Results for crystals of three elements, effective electron mass and band gap

I calculated the effective electron mass and band gap of 9 crystals of three elements with GLLB-SC in GPAW 26.7.0. The results are in the table. The structures used here were relaxed beforehand with PBE. The mean atomic masses are taken from the formulas and were not calculated.

| crystal | electron mass (mₑ) | mean atomic mass (u) | band gap (eV) |
|---|---|---|---|
| K2AgBi (Cmcm) | 0.21 | 98.8 | 2.01 |
| ZnGa2Se4 (I-4) | 0.16 | 74.4 | 2.40 |
| HfSnS4 (Imma) | 0.24 | 70.9 | 1.20 |
| Cd2PbF6 (I4/mmm) | 0.54 | 60.7 | 4.74 |
| Ba3TiO5 (I4/mcm) | 1.34 | 60.0 | 5.40 |
| Hf3Si3N8 (Pm) | 0.59 | 52.3 | 4.01 |
| Hf3Si3N8 (Imm2) | 0.56 | 52.3 | 3.04 |
| AlTlH4 (I4/mcm) | 0.31 | 39.2 | 1.25 |
| GaBP2 (P3m1) | 0.31 | 35.6 | 0.79 |

Of the crystals in the table, Ba3TiO5 has the largest band gap, 5.40 eV, and GaBP2 the smallest band gap, 0.79 eV. As a tendency, a larger effective electron mass goes with a larger band gap. Not every pair follows the tendency. GaBP2 has a larger effective electron mass than ZnGa2Se4 (0.31 mₑ against 0.16 mₑ), yet its band gap of 0.79 eV is smaller than the 2.40 eV of ZnGa2Se4.